Using MS2 in VASP 6.6.1, we calculated the effective hole mass and band gap of 7 crystals that contain bromine, and the results are collected in the table below. Each structure had first been relaxed with PBEsol, a separate method from that used for the calculations themselves. The mean atomic mass in the table is not a calculated result, but follows directly from each formula.

| crystal | hole mass (mₑ) | band gap (eV) | mean atomic mass (u) |
|---|---|---|---|
| RbAuI2Br (P-1) | 0.2 | 0.3 | 123.2 |
| Rb2Au2IBr5 (P1) | 0.2 | 0.4 | 109.1 |
| AgBi2S3Br (P2_1/m) | 0.5 | 0.8 | 100.3 |
| Cs4Pb4Br11Cl (Pm) | 1.6 | 3.1 | 113.7 |
| YTlBr4 (Cmmm) | 0.6 | 3.1 | 102.2 |
| CsPbBrCl2 (Pmn2_1) | 1.7 | 3.3 | 98.2 |
| Cs4Pb4BrCl11 (Pm) | 2.3 | 3.4 | 91.5 |

Among the 3 crystals that contain lead, the mean effective hole mass comes to 1.9 mₑ, whereas the other crystals average 0.4 mₑ. Where the effective hole mass is larger, the band gap is usually larger as well.